We collect here the Fermi velocity and density of states near the Fermi level of 6 crystals of two elements. Each value was computed with MS-PBEl using VASP 6.6.1. Before these calculations, all structures had been relaxed with r2SCAN.

| crystal | mean Fermi velocity (×10⁵ m/s) | DOS within 0.2 eV of the Fermi level (states/eV per atom) |
|---|---|---|
| CoS (NiAs type) | 4.1 | 0.49 |
| AlNi (CsCl type) | 7.1 | 0.41 |
| AlNi (C2/m) | 4.9 | 0.37 |
| CuAu3 (Cmmm) | 10.6 | 0.30 |
| AgAu3 (Cmmm) | 11.6 | 0.30 |
| ZnAu3 (Cmmm) | 9.4 | 0.29 |

The data show a tendency for the density of states near the Fermi level and the Fermi velocity to move in opposite directions. A crystal with a higher density of states near the Fermi level mostly has a lower Fermi velocity. A counterexample is found in AgAu3 and ZnAu3. With 0.30 states/eV per atom against 0.29 states/eV per atom, AgAu3 has the higher density of states near the Fermi level. With 11.6 ×10⁵ m/s against 9.4 ×10⁵ m/s, its Fermi velocity is still higher than that of ZnAu3.